Table of band gap and effective hole mass for crystals that contain magnesium

AM05 calculations in SIESTA supplied the band gap and effective hole mass of the 10 crystals that contain magnesium in the following table. No relaxation was performed at this stage. The structures had already been relaxed with PBE.

```json
[
  {"crystal": "Mg4Zn3O7 (Imm2)", "band gap (eV)": 2.16, "hole mass (mₑ)": 2.268},
  {"crystal": "Mg4CdSe5 (R3m)", "band gap (eV)": 1.74, "hole mass (mₑ)": 0.487},
  {"crystal": "MgCdSn2O6 (R3)", "band gap (eV)": 1.48, "hole mass (mₑ)": 2.315},
  {"crystal": "MgZn4O5 (Cm)", "band gap (eV)": 1.22, "hole mass (mₑ)": 0.562},
  {"crystal": "MgZn5O6 (P3m1)", "band gap (eV)": 1.16, "hole mass (mₑ)": 0.637},
  {"crystal": "Mg2ZnGeO4 (P4mm)", "band gap (eV)": 0.73, "hole mass (mₑ)": 1.474},
  {"crystal": "MgZn4CdO6 (P3m1)", "band gap (eV)": 0.47, "hole mass (mₑ)": 0.598},
  {"crystal": "Mg2ZnCdO4 (P4mm)", "band gap (eV)": 0.45, "hole mass (mₑ)": 0.724},
  {"crystal": "MgZnCd2O4 (P3m1)", "band gap (eV)": 0.40, "hole mass (mₑ)": 0.335},
  {"crystal": "MgNiO2 (P3m1)", "band gap (eV)": 0.35, "hole mass (mₑ)": 1.612}
]
```

MgCdSn2O6 shows the largest effective hole mass in the table (2.315 mₑ), MgZnCd2O4 the smallest (0.335 mₑ). Between effective hole mass and band gap the table reveals no consistent trend.

The calculations cannot tell whether each of these crystals can be made, and a number of them are purely hypothetical.